We calculated the shear modulus, formation energy, longitudinal speed of sound and Debye temperature of 18 crystals that contain rhenium with PBEsol, using the unnamed code. The results are collected in the table.

```
crystal	structure	shear modulus (GPa)	formation energy (eV/atom)	longitudinal speed of sound (km/s)	elastic Debye temperature (K)
RePbF6	R-3m	10	-2.12	3.20	163.87
ReTeS	F-43m	47	-0.43	3.96	270.93
Zr3TiRe8	P3m1	73	-0.30	4.97	289.35
ZrTiRe4	P6_3mc	72	-0.26	4.99	290.33
ZrTi3Re8	P3m1	72	-0.22	5.02	294.44
TiTaRe2	P4mm	113	-0.21	5.03	352.69
ReGe2	I4/mmm	96	0.13	5.04	376.08
TiRe2	P6_3/mmc	72	-0.18	5.05	297.08
TaRe2	CdI2 type	142	-0.04	5.10	357.94
Re3W	P4/mmm	128	0.21	5.11	338.08
ReW3	P4_2/mmc	139	0.13	5.13	355.10
Re2SiGe	P2_1	94	-0.13	5.18	358.96
ReGe2	C2/m	104	-0.05	5.20	394.97
ReW3	P2/m	154	0.06	5.23	372.26
Sr2LiReO6	Fm-3m	59	-2.43	5.29	435.98
NbRe2	CdI2 type	132	-0.02	5.42	377.04
AlRe2B2	Cmmm	134	-0.24	5.99	482.14
TaReMoP3	P-6	137	-0.70	6.30	486.84
```

As a rule, the longitudinal speed of sound is higher where the Debye temperature is higher, though the rule is not strict. The tendency does not hold for ReGe2 (I4/mmm) and ReW3 (P4_2/mmc). With 376.08 K against 355.10 K, ReGe2 (I4/mmm) has the higher Debye temperature, but with 5.04 km/s against 5.13 km/s, its longitudinal speed of sound is lower. Of the crystals in the table, TaReMoP3 has the highest longitudinal speed of sound (6.30 km/s) and RePbF6 the lowest (3.20 km/s).